### Table of outward shift of the neighbours and maximum shift of a host atom for gallium vacancies

For this exercise we computed the outward shift of the neighbours and maximum shift of a host atom of 7 gallium vacancies with PBE, using GPAW, and collected the results in the following table.

```json
[
  {"crystal": "GaSe", "crystal structure": "–", "defect": "Ga vacancy, sheet, cell of 35 atoms", "mean outward shift of neighbours (Å)": -0.63, "max. shift of a host atom (Å)": 1.2},
  {"crystal": "ZnGa2Te4", "crystal structure": "I-4", "defect": "Ga vacancy (site 2 of 2), cell of 34 atoms", "mean outward shift of neighbours (Å)": -0.49, "max. shift of a host atom (Å)": 0.9},
  {"crystal": "AlGa2SbAs2", "crystal structure": "Cm", "defect": "Ga vacancy (site 2 of 4), cell of 23 atoms", "mean outward shift of neighbours (Å)": -0.22, "max. shift of a host atom (Å)": 0.4},
  {"crystal": "AlGa2Sb2As", "crystal structure": "Cm", "defect": "Ga vacancy (next to 1 As and 3 Sb), cell of 35 atoms", "mean outward shift of neighbours (Å)": -0.24, "max. shift of a host atom (Å)": 0.3},
  {"crystal": "GaAlAs2", "crystal structure": "P3m1", "defect": "Ga vacancy (site 1 of 3), cell of 35 atoms", "mean outward shift of neighbours (Å)": -0.26, "max. shift of a host atom (Å)": 0.3},
  {"crystal": "Al3Ga3SbAs5", "crystal structure": "P3m1", "defect": "Ga vacancy (site 3 of 3), cell of 35 atoms", "mean outward shift of neighbours (Å)": -0.22, "max. shift of a host atom (Å)": 0.3},
  {"crystal": "Al5GaAs6", "crystal structure": "P3m1", "defect": "Ga vacancy, cell of 47 atoms", "mean outward shift of neighbours (Å)": -0.14, "max. shift of a host atom (Å)": 0.1}
]
```

As for the outward shift of the neighbours, the two ends of the range are marked by the Ga vacancy in Al5GaAs6 with −0.14 Å and by the Ga vacancy in GaSe with −0.63 Å. On the whole, the maximum shift of a host atom falls as the outward shift of the neighbours rises: where the outward shift of the neighbours is larger, the maximum shift of a host atom is usually smaller.

Not every pair follows the trend. Compare the Ga vacancy in AlGa2SbAs2 and the Ga vacancy in GaAlAs2: the outward shift of the neighbours is −0.22 Å for the Ga vacancy in AlGa2SbAs2 and −0.26 Å for the Ga vacancy in GaAlAs2, while the maximum shift of a host atom is 0.4 Å and 0.3 Å, so here the maximum shift of a host atom is larger for the crystal whose outward shift of the neighbours is larger. A mean outward shift of the neighbours of −0.23 Å is found for the 3 crystals that contain antimony, against −0.38 Å for all the others.